### Minimum direct gaps of crystals that contain aluminium

Calculated with PBE+D3(BJ) in CP2K, the minimum direct gaps of 9 crystals that contain aluminium are summarized in the following table. Prior to these calculations, all structures were relaxed with LDA. Unlike the other columns, the mean atomic mass is obtained from the formula rather than from the calculations.

| crystal | minimum direct gap (eV) | mean atomic mass (u) |
|---|---|---|
| AlN (zinc blende) | 4.5 | 20 |
| Al4C3 (R-3m) | 2.1 | 21 |
| Al5GaN6 (P31m) | 4.0 | 24 |
| Al2GaN3 (P6_3mc) | 3.3 | 28 |
| Al2GaInN4 (P-42m) | 2.1 | 37 |
| La2AlGaO6 (R-3) | 4.4 | 47 |
| GaAlAs2 (Cm) | 1.1 | 62 |
| Ga3AlAs4 (Cm) | 0.8 | 67 |
| Al2In2As3P (R3m) | 0.8 | 67 |

Separating the 3 crystals that contain arsenic from the rest gives mean minimum direct gaps of 0.9 eV and 3.4 eV, respectively. A higher mean atomic mass mostly goes together with a smaller minimum direct gap. For La2AlGaO6 and Al4C3, the trend does not hold: the mean atomic mass is 47 u for La2AlGaO6 and 21 u for Al4C3, whereas the minimum direct gap is 4.4 eV and 2.1 eV, respectively, so the minimum direct gap of La2AlGaO6 is larger.